Below, the ionisation energy and minimum direct gap are listed for 14 films that contain chlorine. These values were obtained from calculations with PBE in VASP. The calculations were done on structures that had previously been relaxed with PBEsol.

| crystal | crystal structure | film | ionisation energy (eV) | minimum direct gap (eV) |
|---|---|---|---|---|
| Na2CdCl4(010) | Pbam | 5.9 Å | 7.008 | 4.141 |
| Cd2PCl(11-20) | – | 9 Å, P at the surface | 5.308 | 0.952 |
| CuCl(110) | zinc blende | 16.9 Å | 5.369 | 1.433 |
| Sb2PClO(100) | P4/nmm | 7.8 Å | 4.730 | 0.659 |
| TlBiCl4(010) | Cmmm | 20.2 Å | 6.509 | 1.809 |
| Cs2HfCl6(111) | Fm-3m | 5.9 Å | 6.841 | 4.359 |
| Hg2P3Cl(001) | C2/c | 3.7 Å | 5.285 | 2.245 |
| NaCl(001) | – | 14 Å, Na at the surface | 6.695 | 5.090 |
| Na3Li2Cl5(001) | – | 14 Å, Li at the surface | 7.161 | 5.119 |
| Cs2BrCl(11-20) | R-3m | 10.0 Å | 5.331 | 4.000 |
| CsCl(110) | rock salt | 14.6 Å | 5.501 | 4.316 |
| NaLiCl2(110) | P4/mmm | 5.4 Å | 6.935 | 5.414 |
| AgCl(10-10) | wurtzite | 3.6 Å | 5.529 | 1.854 |
| BaCl2(10-10) | P-62m | 20.8 Å | 6.830 | 4.635 |

The ionisation energy is highest for Na3Li2Cl5(001) (7.161 eV) and lowest for Sb2PClO(100) (4.730 eV). Where the ionisation energy is higher, the minimum direct gap is mostly larger too. Against this tendency, Na2CdCl4(010) has a higher ionisation energy than NaCl(001) (7.008 eV against 6.695 eV) and still a smaller minimum direct gap (4.141 eV against 5.090 eV). Averaged over the 3 crystals that contain phosphorus, the ionisation energy comes to 5.108 eV. The other crystals give a mean of 6.337 eV.